Maximum atomic spin moments for a set of crystals of space group I4/mmm

The table lists maximum atomic spin moments for 7 crystals of space group I4/mmm, calculated with r2SCAN in the unnamed plane-wave code. Relaxation of the structures had been done earlier, with PBEsol. The mean atomic mass is given by the formula rather than calculated.

| crystal | mean atomic mass (u) | max. spin moment of an atom (μB) |
|---|---|---|
| Fe2CoNi2 | 58 | 2.838 |
| BaMn2P2 | 62 | 1.757 |
| CrFeRh2 | 78 | 2.997 |
| BaMn2As2 | 79 | 3.635 |
| Fe12PdPt3 | 85 | 3.019 |
| BaMn2Sb2 | 98 | 3.937 |
| BaMn2Bi2 | 133 | 4.107 |

No crystal in the table exceeds BaMn2Bi2 in maximum atomic spin moment (4.107 μB), and none falls below BaMn2P2 (1.757 μB). Sorting by mean atomic mass roughly sorts by maximum atomic spin moment as well, with larger maximum atomic spin moments mostly among crystals of higher mean atomic mass. An exception: BaMn2P2 has a higher mean atomic mass than Fe2CoNi2 (62 u against 58 u), yet its maximum atomic spin moment is smaller (1.757 μB against 2.838 μB).